**Crystals of four elements: calculated volume per atom and formation energy**

Using SIESTA with optB88-vdW, I calculated the volume per atom and formation energy of 8 crystals of four elements, as listed below. The mean atomic mass was not a result of the calculations but followed from the formula.

| crystal | mean atomic mass (u) | volume per atom (Å³) | formation energy (eV/atom) |
|---|---|---|---|
| Sc2NbVSi4 (Pm) | 43.3 | 16.26 | -0.61 |
| Hf3AsPS3 (P-6) | 92.2 | 20.08 | -1.29 |
| Cu2HgSiO4 (Pmn2_1) | 52.5 | 12.30 | -1.38 |
| CaRu2PbO6 (I-42m) | 54.5 | 12.19 | -1.71 |
| KLaTi2O6 (Pmm2) | 37.0 | 12.10 | -3.57 |
| TiTaN2O (Fmmm) | 54.6 | 11.62 | -1.66 |
| NaMn2InSe4 (I-42m) | 70.4 | 27.67 | -0.64 |
| CoNiPd2Si4 (P2_1/m) | 55.4 | 13.36 | -0.33 |

In terms of volume per atom, NaMn2InSe4 was at the top with 27.67 Å³ and TiTaN2O at the bottom with 11.62 Å³. There was a general tendency for a higher formation energy to go with a larger volume per atom. CoNiPd2Si4 and Hf3AsPS3 did not fit this. The formation energy of CoNiPd2Si4 was higher (-0.33 eV/atom against -1.29 eV/atom), but its volume per atom was smaller, 13.36 Å³ against 20.08 Å³. Averaged over the 4 crystals that contain oxygen, the volume per atom was 12.05 Å³. For the others the mean was 19.34 Å³.